This table holds mean nearest-neighbour distance and surface energy for 10 films that contain hafnium. The values come from SevenNet-0 calculations run in SevenNet 0.13.0.

| crystal | crystal structure | film | mean nearest-neighbour distance (Å) | surface energy (J/m²) |
|---|---|---|---|---|
| BaHfO2(11-20) | R3m | 7.3 Å | 2.1311 | -0.060 |
| HfCu2P2(0001) | P-3m1 | 6.1 Å | 2.3115 | 0.568 |
| HfSnO4(010) | Cmmm | 13.8 Å | 2.0350 | 1.051 |
| HfSO(001) | P2_13 | 5.7 Å | 2.0960 | 1.172 |
| Y2HfO5(001) | Cmcm | 10.9 Å | 2.1038 | 1.192 |
| HfO2(001) | I4_1/amd | 5.2 Å | 2.0664 | 1.218 |
| Hf3C2N(010) | Immm | 6.8 Å | 2.2631 | 1.593 |
| Zr2HfTi3N6(100) | C2/m | 14.0 Å | 2.1079 | 2.181 |
| Hf2NbN3(001) | Immm | 4.7 Å | 2.1520 | 2.420 |
| ZrHf2C3(10-10) | P-3m1 | 5.7 Å | 2.1728 | 3.679 |

HfCu2P2(0001) tops the table in mean nearest-neighbour distance with 2.3115 Å, while HfSnO4(010) comes last with 2.0350 Å. Sorting the crystals by mean nearest-neighbour distance leaves the surface energies without a clear trend.